**A table of density of states near the Fermi level, mean nearest-neighbour distance and formation energy for crystals that contain antimony**

For 14 crystals that contain antimony, the density of states near the Fermi level, mean nearest-neighbour distance and formation energy were computed with PBEsol in VASP 6.6.1, and the results appear in the table.

| crystal | structure | DOS within 0.2 eV of the Fermi level (states/eV per atom) | mean nearest-neighbour distance (Å) | formation energy (eV/atom) |
|---|---|---|---|---|
| GaSb2As3 | I-4m2 | 0.295 | 2.6035 | 0.164 |
| Li3Al2Sb2 | C2/m | 0.266 | 2.6975 | -0.093 |
| InAg2Sb | P-6m2 | 0.349 | 2.8066 | 0.005 |
| Al3In2Sb4N | R3m | 0.157 | 2.4976 | 0.070 |
| Al2Ga2Sb3N | Pm | 0.219 | 2.2957 | -0.019 |
| Zn5Sb | R32 | 0.261 | 2.6070 | 0.122 |
| Ag2AuSb2 | Aea2 | 0.308 | 2.7579 | 0.120 |
| La2Be3Sb4 | P-6m2 | 0.292 | 2.5645 | -0.243 |
| Ga3InSb2As2 | P3m1 | 0.036 | 2.5584 | -0.154 |
| GaSbAsP | R3m | 0.233 | 2.4636 | 0.089 |
| InSbTe2S | Cm | 0.475 | 2.7657 | -0.002 |
| Ga2SbAs2P | I-4m2 | 0.436 | 2.4727 | 0.005 |
| Hg2SbI | P3m1 | 0.381 | 2.8929 | -0.087 |
| BaSn2Sb2 | P-3m1 | 0.633 | 3.0489 | -0.369 |

Where the mean nearest-neighbour distance was larger, the density of states near the Fermi level was usually higher too. The tendency did not hold for Li3Al2Sb2 and Ga2SbAs2P. Although Li3Al2Sb2 had the larger mean nearest-neighbour distance, 2.6975 Å against 2.4727 Å, its density of states near the Fermi level was lower (0.266 states/eV per atom against 0.436 states/eV per atom).